Calculations with LDA, performed in the unnamed plane-wave code, yield the mean nearest-neighbour distance and net spin moment per atom of the 8 crystals of three elements listed below. The mean atomic mass is determined by the formula alone and requires no calculation.

\begin{tabular}{lrrrr}
\hline
crystal & structure & mean nearest-neighbour distance (Å) & mean atomic mass (u) & net moment per atom (μB) \\
\hline
Co4Ni3Cu & Pmmm & 2.397 & 59 & 1.0 \\
LaMnGe & P4/nmm & 2.620 & 89 & 0.5 \\
FeCoNi & Imm2 & 2.400 & 58 & 1.5 \\
Co5Pd2Pt & P3m1 & 2.458 & 88 & 1.1 \\
ZnFeTe2 & R3m & 2.525 & 94 & 0.8 \\
MnFe5Co4 & P4/mmm & 2.383 & 57 & 2.0 \\
Fe5Co4Pt & P4/mmm & 2.411 & 71 & 2.0 \\
Co7W3Mo3 & R3m & 2.428 & 96 & 0.1 \\
\hline
\end{tabular}

Crystals with a higher mean atomic mass tend to have a smaller net spin moment per atom. A counterexample is provided by Fe5Co4Pt and FeCoNi. The mean atomic mass is 71 u for Fe5Co4Pt and 58 u for FeCoNi, so that of Fe5Co4Pt is higher. The net spin moment per atom is 2.0 μB for Fe5Co4Pt and 1.5 μB for FeCoNi, so that of Fe5Co4Pt is larger. Averaged over the 4 crystals that contain iron, the net spin moment per atom is 1.6 μB, compared with 0.7 μB for the others.